Minimum direct gap and surface energy computed for a set of films with (0001) faces

Below are the calculated minimum direct gap and surface energy of 11 films with (0001) faces. The calculations used r2SCAN as implemented in the unnamed code.

\begin{tabular}{lrrrr}
\hline
crystal & crystal structure & film & minimum direct gap (eV) & surface energy (J/m²) \\
\hline
Y2O3(0001) & P-3m1 & 11.6 Å & 4.87 & 0.91 \\
MgGeO3(0001) & R-3 & 13.9 Å & 4.74 & 1.14 \\
LiNbO3(0001) & R-3 & 9.5 Å & 4.51 & 0.33 \\
SiO2(0001) & P3\_221 & 5.4 Å & 4.37 & 2.56 \\
MgTiO3(0001) & R-3 & 9.4 Å & 2.93 & 2.13 \\
GaInO3(0001) & R-3 & 9.4 Å & 2.47 & 1.32 \\
SnO2(0001) & P3\_221 & 12.5 Å & 2.13 & 0.44 \\
In2O3(0001) & R-3c & 9.7 Å & 1.96 & 1.36 \\
MgNiO3(0001) & R-3 & 13.5 Å & 1.20 & 1.00 \\
Ge3N4(0001) & P6\_3/m & 4.6 Å & 0.76 & 2.37 \\
Rb3As(0001) & P6\_3/mmc & 10.9 Å & 0.48 & 0.20 \\
\hline
\end{tabular}

Of all the entries, Y2O3(0001) reaches the largest minimum direct gap and Rb3As(0001) the smallest, with 4.87 eV and 0.48 eV respectively. Within this set, there is no evident tendency linking minimum direct gap with surface energy.